## Calculated volume per atom and density for crystals of three elements

For 11 crystals of three elements, the volume per atom and density were calculated with PBEsol+D3(BJ) using VASP. The values are given below. The column with the mean atomic mass is derived from the formula, not from the calculated results.

```json
[
  {"crystal": "BaTiO3", "structure": "Amm2", "volume per atom (Å³)": 12.50, "mean atomic mass (u)": 46.6, "density (g/cm³)": 6.20},
  {"crystal": "Ga4SeS3", "structure": "P3m1", "volume per atom (Å³)": 20.98, "mean atomic mass (u)": 56.8, "density (g/cm³)": 4.49},
  {"crystal": "CsPbBr3", "structure": "cubic perovskite", "volume per atom (Å³)": 39.21, "mean atomic mass (u)": 116.0, "density (g/cm³)": 4.91},
  {"crystal": "WMo3Se8", "structure": "Pmm2", "volume per atom (Å³)": 18.65, "mean atomic mass (u)": 92.0, "density (g/cm³)": 8.19},
  {"crystal": "LaRh3C", "structure": "Pm-3m", "volume per atom (Å³)": 14.39, "mean atomic mass (u)": 91.9, "density (g/cm³)": 10.61},
  {"crystal": "BaTiO3", "structure": "R3m", "volume per atom (Å³)": 12.50, "mean atomic mass (u)": 46.6, "density (g/cm³)": 6.20},
  {"crystal": "RbBH4", "structure": "F-43m", "volume per atom (Å³)": 12.65, "mean atomic mass (u)": 16.7, "density (g/cm³)": 2.19},
  {"crystal": "Sr3SnO", "structure": "Pm-3m", "volume per atom (Å³)": 25.44, "mean atomic mass (u)": 79.5, "density (g/cm³)": 5.19},
  {"crystal": "Mo3Te6H", "structure": "Cm", "volume per atom (Å³)": 21.20, "mean atomic mass (u)": 105.4, "density (g/cm³)": 8.26},
  {"crystal": "TlCu2S2", "structure": "I4/mmm", "volume per atom (Å³)": 17.29, "mean atomic mass (u)": 79.1, "density (g/cm³)": 7.60},
  {"crystal": "AgGaS2", "structure": "I-42d", "volume per atom (Å³)": 20.30, "mean atomic mass (u)": 60.4, "density (g/cm³)": 4.94}
]
```

Mean atomic mass and volume per atom follow each other loosely: the crystals with a higher mean atomic mass are mostly those with a larger volume per atom. An exception is found for LaRh3C and Ga4SeS3: LaRh3C has the higher mean atomic mass of the two (91.9 u against 56.8 u), yet its volume per atom is smaller (14.39 Å³ against 20.98 Å³). Likewise, for WMo3Se8 and Sr3SnO the mean atomic mass is higher for WMo3Se8 (92.0 u against 79.5 u), while the volume per atom of WMo3Se8 is smaller (18.65 Å³ against 25.44 Å³).